# Crystals of space group R3m that contain oxygen, c-axis phonon-limited electron mobility at 300 K, formation energy and effective electron mass

For 6 crystals of space group R3m that contain oxygen, we calculated the c-axis phonon-limited electron mobility at 300 K, formation energy and effective electron mass with r2SCAN, using VASP. The results are collected in the following table. The mobility also draws on other calculations: HSE06 bands from VASP, and GGA electron–phonon couplings from Quantum ESPRESSO.

```
crystal	c-axis phonon-limited electron mobility at 300 K (cm²/(V s))	formation energy (eV/atom)	electron mass (mₑ)
InGaZnO4	289.1	-1.90	0.222
MgCdO2	225.3	-1.99	0.242
InAsO3	58.1	-1.55	0.481
HfSnO3	101.0	-2.79	0.394
HfGeO3	49.8	-2.74	0.636
MgGaInO4	209.7	-2.29	0.268
```

Looking at the effective electron mass column, the values range from 0.222 mₑ for InGaZnO4 up to 0.636 mₑ for HfGeO3. If you rank the crystals by c-axis phonon-limited electron mobility at 300 K and then by effective electron mass, the second list is the first one turned around.